This page collects substitution energy and maximum gap near the Fermi level for 13 point defects in crystals that contain selenium. All values come from r2SCAN+D3(BJ) calculations in VASP 6.6.1.

```
crystal      crystal structure                      defect  substitution energy (eV)  max. gap near the Fermi level (eV)
Al3Ga5Se4S4               P3m1  Te-doped, cell of 48 atoms                      1.35                                1.17
SiSe2                     Ibam   V-doped, cell of 36 atoms                     −0.30                                0.98
Mo3TeSeS4                   Cm   I-doped, cell of 45 atoms                      2.39                                0.89
InSe                  P6_3/mmc   S-doped, cell of 32 atoms                     −0.14                                0.88
Ga3Se2S                   P3m1   P-doped, cell of 36 atoms                      1.68                                0.88
GaSe                       R3m  Bi-doped, cell of 28 atoms                      2.33                                0.86
HfSe2                CdI2 type  Sb-doped, cell of 27 atoms                      4.50                                0.85
SnSeS                     P3m1   P-doped, cell of 27 atoms                      2.18                                0.84
GaInTeSe                   R3m   I-doped, cell of 28 atoms                      1.07                                0.83
GaIn3Te2Se2               P3m1  Cd-doped, cell of 32 atoms                      0.83                                0.65
In2SeS                     R3m  As-doped, cell of 32 atoms                      1.92                                0.61
SnSe2                CdI2 type  Ca-doped, cell of 27 atoms                     −0.94                                0.48
ZrHf3Se8                  P2/m  As-doped, cell of 24 atoms                      2.29                                0.42
```

The substitution energy does not follow the maximum gap near the Fermi level in any clear way here. Sb-doped HfSe2 shows the highest substitution energy in the table, at 4.50 eV, while Ca-doped SnSe2 has the lowest, at −0.94 eV.

Each defect is neutral, and its energy counts atoms exchanged with the pure elements.